Table of electronic permittivity and birefringence for crystals that contain strontium

The table below lists electronic permittivity and birefringence for 7 crystals that contain strontium. All values were calculated with AM05 in VASP.

| crystal | electronic relative permittivity | birefringence, extraordinary less ordinary index |
|---|---|---|
| SrSiO3 (cubic perovskite) | 4.0 | 0.0000 |
| SrO (rock salt) | 3.8 | 0.0000 |
| Sr2SiO4 (I4/mmm) | 3.8 | −0.0151 |
| SrF2 (fluorite) | 2.2 | 0.0000 |
| BaSrZr2O6 (I-42m) | 4.8 | 0.0267 |
| SrCaO2 (P4/mmm) | 3.9 | 0.0010 |
| SrTiO3 (P4mm) | 6.2 | −0.0609 |

BaSrZr2O6 has the highest birefringence in the table, at 0.0267. SrTiO3 has the lowest, at -0.0609. I see no clear relation between birefringence and electronic permittivity in this table.